### Crystals that contain oxygen: band gaps

For 12 crystals that contain oxygen, the band gaps given here were computed at the HSEsol level using VASP 6.6.1. The crystal structures used here had previously been relaxed with PBEsol. The mean atomic mass given in the table is derived from the composition alone.

| crystal | band gap (eV) | mean atomic mass (u) |
|---|---|---|
| Li2CrO4 (Cmcm) | 3.703 | 19 |
| Al5CuO8 (Pmna) | 2.327 | 23 |
| Mg4SiSnO8 (F-43m) | 4.895 | 27 |
| MgZnO2 (Pm) | 3.381 | 30 |
| HfTi3O8 (I-42m) | 3.963 | 38 |
| VWO5 (Pmc2_1) | 0.000 | 45 |
| YCuO2 (R-3m) | 3.941 | 46 |
| HfTiSn2O8 (I-42m) | 3.748 | 49 |
| Sr2ZrHfO6 (Amm2) | 5.080 | 54 |
| AlFeBi2O6 (R-3) | 2.877 | 60 |
| Ta2O5 (Cmmm) | 3.477 | 63 |
| HfTi2Pb3O9 (Pmm2) | 3.326 | 69 |

The largest band gap in the table belongs to Sr2ZrHfO6 (5.080 eV), and the smallest to VWO5 (0.000 eV). Comparing the mean atomic mass with the band gap across the table reveals no consistent pattern.